Films that contain silicon: surface energy and density of states near the Fermi level

The table covers 14 films that contain silicon. Their surface energy and density of states near the Fermi level were obtained from calculations with r2SCAN in VASP.

| crystal | crystal structure | film | surface energy (J/m²) | DOS within 0.2 eV of the Fermi level (states/eV per atom) |
|---|---|---|---|---|
| TiSi(001) | Pnma | 7.4 Å | 2.579 | 0.970 |
| ZrSi(001) | Pnma | 7.9 Å | 2.390 | 0.833 |
| Hf3Si2(100) | P4/mbm | 10.5 Å | 2.516 | 0.750 |
| Th2SiGe(010) | Pmc2_1 | 17.6 Å | 1.522 | 0.721 |
| VWSi2Ge2(110) | P4/mmm | 4.6 Å | 1.775 | 0.678 |
| NiIrSi2(100) | Pmn2_1 | 3.4 Å | 1.953 | 0.665 |
| TiTaSi4(100) | Amm2 | 5.3 Å | 2.034 | 0.603 |
| Ni2MoSi3(11-20) | R3m | 3.7 Å | 1.820 | 0.566 |
| ThSi2(110) | I4_1/amd | 5.8 Å | 0.987 | 0.542 |
| CoIrSiGe(100) | P2_1 | 18.4 Å | 1.657 | 0.514 |
| ThCoSi3(100) | I4mm | 12.4 Å | 1.407 | 0.372 |
| NiPdSi2(110) | Pmm2 | 6.8 Å | 0.910 | 0.308 |
| PdRuSiGe(100) | P2_1 | 14.4 Å | 1.386 | 0.280 |
| Pd5PtSi3(010) | Amm2 | 11.1 Å | 1.537 | 0.262 |

Across the table, density of states near the Fermi level and surface energy largely rise together. Th2SiGe(010) has a higher density of states near the Fermi level than Ni2MoSi3(11-20), 0.721 states/eV per atom against 0.566 states/eV per atom, but a lower surface energy, 1.522 J/m² against 1.820 J/m². This runs against the trend.